Band gap and effective electron mass for a set of crystals that contain magnesium

For 11 crystals that contain magnesium, the band gap and effective electron mass were calculated with LDA, using FLEUR MaX-R8.1, and are collected in the table below. The structures used here come from an earlier relaxation with PBE. Unlike the other columns, the mean atomic mass comes from the formula alone and was not calculated.

| crystal | mean atomic mass (u) | band gap (eV) | electron mass (mₑ) |
|---|---|---|---|
| Mg2Cd2TeSe3 (P3m1) | 79.74 | 0.67 | 0.1 |
| MgZnSe2 (P3m1) | 61.91 | 1.31 | 0.1 |
| Mg3Te2Se (P3m1) | 67.85 | 1.61 | 0.2 |
| Mg3HgS4 (P3m1) | 50.22 | 1.07 | 0.2 |
| MgPb2Te2Se (P-3m1) | 128.81 | 0.40 | 0.2 |
| Mg2PCl (P3m1) | 28.76 | 1.53 | 0.2 |
| Mg3ZnO4 (Pm-3m) | 25.29 | 2.08 | 0.3 |
| MgO (rock salt) | 20.15 | 4.41 | 0.3 |
| Mg2PI (P3m1) | 51.62 | 1.86 | 0.3 |
| MgZnAl4O8 (F-43m) | 23.26 | 4.24 | 0.4 |
| Na2MgMn3O8 (R-3m) | 25.94 | 0.65 | 1.4 |

On the whole, the band gap and the mean atomic mass move in opposite directions: where the band gap is larger, the mean atomic mass is mostly lower. An exception can be seen in Mg3Te2Se and Na2MgMn3O8. With a band gap of 1.61 eV against 0.65 eV, Mg3Te2Se has the larger band gap, and still its mean atomic mass is higher: 67.85 u against 25.94 u for Na2MgMn3O8. Some of these crystals exist only on paper, and calculations like these do not show which of them can be made.